## Calculated density, formation energy and mean nearest-neighbour distance for crystals of 5 elements

Listed below are density, formation energy and mean nearest-neighbour distance of 8 crystals of 5 elements. All values were calculated with LDA using SIESTA 5.4.2. Volumes from LDA are usually slightly smaller than measured ones, which makes the densities slightly too high.

| crystal | density (g/cm³) | formation energy (eV/atom) | mean nearest-neighbour distance (Å) |
|---|---|---|---|
| KZrTiSnO6 (Cm) | 3.42 | -2.63 | 1.983 |
| Mg2ZnCdS2O2 (Pm) | 4.06 | -1.62 | 2.083 |
| CdCuAgGeTe4 (I-4) | 6.14 | -0.01 | 2.602 |
| Cd2Hg2TeSeS2 (Amm2) | 6.81 | -0.37 | 2.567 |
| PtSn2Te3SeS2 (P3m1) | 7.36 | -0.28 | 2.721 |
| Ti2PdPtSiGe (Pmm2) | 8.34 | -0.81 | 2.511 |
| Ti2PdPtSiGe (P-4m2) | 8.34 | -0.81 | 2.514 |
| HgSnPb2Te3Se (Pm) | 8.41 | -0.33 | 2.892 |

Broadly, mean nearest-neighbour distance rises with formation energy. CdCuAgGeTe4 and HgSnPb2Te3Se go against this tendency. The formation energy of CdCuAgGeTe4 is -0.01 eV/atom and that of HgSnPb2Te3Se is -0.33 eV/atom, but the mean nearest-neighbour distance of CdCuAgGeTe4, 2.602 Å, is smaller than that of HgSnPb2Te3Se, 2.892 Å. Mean nearest-neighbour distance ranges from 1.983 Å for KZrTiSnO6 to 2.892 Å for HgSnPb2Te3Se.